# Results for crystals of three elements: minimum direct gap, density and volume per atom

In this table you will find 8 crystals of three elements. I computed their minimum direct gap, density and volume per atom with PBE+D3(BJ)-ATM, running the unnamed code. The column with the mean atomic mass needs no calculation, since the formula already fixes it.

| crystal | mean atomic mass (u) | minimum direct gap (eV) | density (g/cm³) | volume per atom (Å³) |
|---|---|---|---|---|
| SiGeO4 (P2_1/c) | 27.45 | 2.07 | 5.6 | 8.1 |
| Y2InN3 (P-3m1) | 55.78 | 2.00 | 6.7 | 13.9 |
| MgZnO2 (P-4m2) | 30.42 | 1.97 | 4.2 | 12.0 |
| NaLiO2 (P3m1) | 15.48 | 1.93 | 2.5 | 10.4 |
| TiSiO4 (P2_1/c) | 23.32 | 1.51 | 4.2 | 9.1 |
| BaSnO3 (cubic perovskite) | 60.81 | 1.17 | 7.1 | 14.3 |
| W2Te3Se (P3m1) | 138.24 | 0.94 | 9.8 | 23.4 |
| Sc3GaN4 (P4/mmm) | 32.58 | 0.24 | 5.0 | 10.9 |

The volume per atom ranges from 8.1 Å³ for SiGeO4 up to 23.4 Å³ for W2Te3Se. On the whole, crystals with a higher mean atomic mass also have a larger volume per atom, though the rule is not strict. Not every pair fits. For SiGeO4 and NaLiO2 the mean atomic mass is 27.45 u and 15.48 u, the volume per atom 8.1 Å³ and 10.4 Å³, so SiGeO4 has the smaller volume per atom in spite of its higher mean atomic mass. Among the 5 crystals that contain oxygen, the volume per atom averages 10.8 Å³. Among the others it averages 16.1 Å³.